# Crystals of space group Cmmm, density, formation energy and mean nearest-neighbour distance

Calculated values of the density, formation energy and mean nearest-neighbour distance follow for 11 crystals of space group Cmmm. The method is r2SCAN, and the program is VASP. The mean atomic mass comes from the formula alone, not from the calculations.

```
crystal     mean atomic mass (u)  density (g/cm³)  formation energy (eV/atom)  mean nearest-neighbour distance (Å)
TiRuPb4O8                  78.98              9.2                       -1.63                                 2.13
La2YTaO7                   59.97              6.8                       -3.64                                 2.15
Co3IrSi8                   49.47              6.2                       -0.43                                 2.31
Ta2CuAgS6                  72.57              6.1                       -0.51                                 2.46
Al2Co                      37.63              5.0                       -0.30                                 2.47
Al4CoCuPt2                 77.57              9.7                       -0.70                                 2.53
In3CoNi2                   86.80              8.5                       -0.10                                 2.59
Ti2SiGe                    49.11              5.4                       -0.50                                 2.60
TaNbAl6                    54.47              5.8                       -0.43                                 2.71
InAu3BiSb                 172.75             12.0                       -0.07                                 2.83
InAg2Sn                   112.32              8.8                        0.09                                 3.09
```

The highest formation energy belongs to InAg2Sn (0.09 eV/atom), the lowest formation energy to La2YTaO7 (-3.64 eV/atom). In most cases, a crystal whose formation energy is higher also has a larger mean nearest-neighbour distance. An exception: Co3IrSi8, with a higher formation energy than Al4CoCuPt2 (-0.43 eV/atom against -0.70 eV/atom), has a mean nearest-neighbour distance of 2.31 Å, which is smaller than the 2.53 Å of Al4CoCuPt2. Mean formation energy: -1.53 eV/atom for the 3 crystals that contain tantalum, -0.45 eV/atom for the rest.